Calculations with r2SCAN+rVV10, run in the unnamed code, gave the maximum shift of a host atom, density of states near the Fermi level and outward shift of the neighbours of 16 point defects in crystals that contain carbon, which are listed in the table.

```
crystal	crystal structure	defect	max. shift of a host atom (Å)	DOS within 0.4 eV of the Fermi level (states/eV per atom)	mean outward shift of neighbours (Å)
Si2GeSnC2	P3m1	Ge vacancy (site 1 of 2), cell of 47 atoms	0.48	0.090	-0.442
Si4C	C2/m	C-on-Si antisite (site 2 of 4), cell of 30 atoms	0.39	0.069	-0.319
Si6GeC5	Pmm2	C vacancy (site 1 of 3), cell of 47 atoms	0.37	0.081	-0.081
GeSn5C4	R3m	Sn vacancy (site 5 of 5), cell of 29 atoms	0.34	0.252	0.269
Nb2Si3C5	P3m1	C vacancy (site 2 of 5), cell of 39 atoms	0.25	0.342	-0.034
Nb2AsC	P6_3/mmc	As-on-C antisite, cell of 32 atoms	0.23	0.344	0.229
Zr4HfC2N3	R3m	Zr vacancy (site 2 of 4), cell of 29 atoms	0.15	0.199	0.144
ZrHf3C4	Pmmm	Hf vacancy (site 1 of 2), cell of 31 atoms	0.12	0.240	0.109
Hf3NbC4	R-3m	Hf vacancy (site 2 of 2), cell of 31 atoms	0.09	0.270	0.090
Hf5NbC6	P-3m1	Hf vacancy (site 3 of 3), cell of 47 atoms	0.09	0.196	0.079
Hf2TaNbC4	C2/m	Hf vacancy (site 3 of 3), cell of 31 atoms	0.08	0.209	0.061
TiCrC2	R-3m	Cr vacancy, cell of 27 atoms	0.08	0.472	0.028
TiNbCN	P-6m2	Nb vacancy (next to 5 C), cell of 35 atoms	0.08	0.383	0.033
WMoC	P2_12_12	C vacancy (next to 4 Mo and 2 W), cell of 23 atoms	0.06	0.502	-0.054
TiTaNb2C4	P2/m	Ta-on-Nb antisite (site 2 of 2), cell of 32 atoms	0.02	0.318	-0.017
TiV3Al2C2	P3m1	Al-on-Ti antisite, cell of 32 atoms	0.01	0.468	0.002
```

The Sn vacancy in GeSn5C4 gave the largest outward shift of the neighbours of all the crystals listed (0.269 Å), and the Ge vacancy in Si2GeSnC2 gave the smallest outward shift of the neighbours (-0.442 Å). The density of states near the Fermi level did not follow the outward shift of the neighbours in any clear way across these crystals. Among the crystals in the table, 4 contain silicon. Their mean outward shift of the neighbours came to -0.219 Å, while the remaining crystals averaged 0.081 Å.